This table gives bulk modulus, elastic constant C44 and Young's modulus for 7 crystals that contain titanium. None of these values are measured. They come from RPBE calculations carried out in SIESTA.

| crystal | structure | bulk modulus (GPa) | C44 (GPa) | Young's modulus (GPa) |
|---|---|---|---|---|
| TiMoN2 | P-3m1 | 293.33 | 228.51 | 495 |
| SrTiO3 | cubic perovskite | 150.81 | 106.11 | 252 |
| TiAlRu2 | Heusler | 196.00 | 93.27 | 238 |
| TiC | P6_3/mmc | 186.39 | 141.54 | 206 |
| TiCdSO2 | P4/mmm | 108.53 | 31.67 | 150 |
| TiC | zinc blende | 161.63 | 61.77 | 113 |
| TiNbCl6 | Fm-3m | 49.26 | 16.54 | 66 |

Of all the crystals listed, TiMoN2 has the highest bulk modulus, at 293.33 GPa. The lowest value belongs to TiNbCl6, at 49.26 GPa. Crystals with a higher bulk modulus mostly have a higher elastic constant C44 as well, though this is a tendency and not a strict rule. TiAlRu2 and SrTiO3 go against this trend. TiAlRu2 has the higher bulk modulus of the two (196.00 GPa against 150.81 GPa), yet its elastic constant C44 (93.27 GPa) is lower than that of SrTiO3 (106.11 GPa).